Using PET-OMat-S in UPET, the minimum optical phonon frequency, density and maximum zone-centre phonon frequency without LO shift were calculated for 20 crystals of space group Im-3m, and the results are tabulated below.

| crystal | min. optical phonon at Γ (cm⁻¹) | density (g/cm³) | max. phonon at Γ, no LO shift (cm⁻¹) |
|---|---|---|---|
| MoTe3O12 | -170.9 | 5.009 | 912.88 |
| La3YSc4O12 | -275.2 | 5.435 | 789.98 |
| La3YAl4O12 | -135.2 | 6.162 | 738.42 |
| La3YTi4O12 | -188.8 | 6.021 | 656.50 |
| Al3InNi4 | 83.8 | 6.885 | 306.55 |
| Mn3Co5 | 158.3 | 8.210 | 299.58 |
| Mn7Co | 14.3 | 8.042 | 287.68 |
| V3Mo5 | 179.3 | 8.855 | 286.99 |
| Mg7Pd3 | -57.4 | 4.000 | 284.29 |
| Ti3Mo5 | 146.7 | 8.218 | 270.91 |
| Hf4Ni7Ge6 | 35.1 | 10.526 | 256.57 |
| Fe5W3 | 78.7 | 13.219 | 248.66 |
| AgS3 | 51.7 | 4.853 | 238.75 |
| MnGa4Ir3 | 91.0 | 13.610 | 238.12 |
| Co3NiPt4 | -107.6 | 15.600 | 222.09 |
| Ta5W3 | 113.9 | 17.422 | 187.50 |
| Hf4Co3Ni | 22.6 | 12.521 | 161.25 |
| Y3ScAu4 | -25.7 | 10.136 | 157.60 |
| Au7Mo | -29.2 | 17.040 | 154.80 |
| NbAu7 | -36.0 | 16.858 | 152.14 |

As a tendency, a higher maximum zone-centre phonon frequency without LO shift goes with a lower density. Mn3Co5 and AgS3 run against this: Mn3Co5 has the higher maximum zone-centre phonon frequency without LO shift (299.58 cm⁻¹ against 238.75 cm⁻¹), yet its density is higher, 8.210 g/cm³ against 4.853 g/cm³. Splitting the table, the 3 crystals that contain gold give a mean density of 14.678 g/cm³, and the rest give 9.093 g/cm³.

In the table of phonon frequencies, a negative value stands for an imaginary frequency. Any such value means the structure is unstable as given.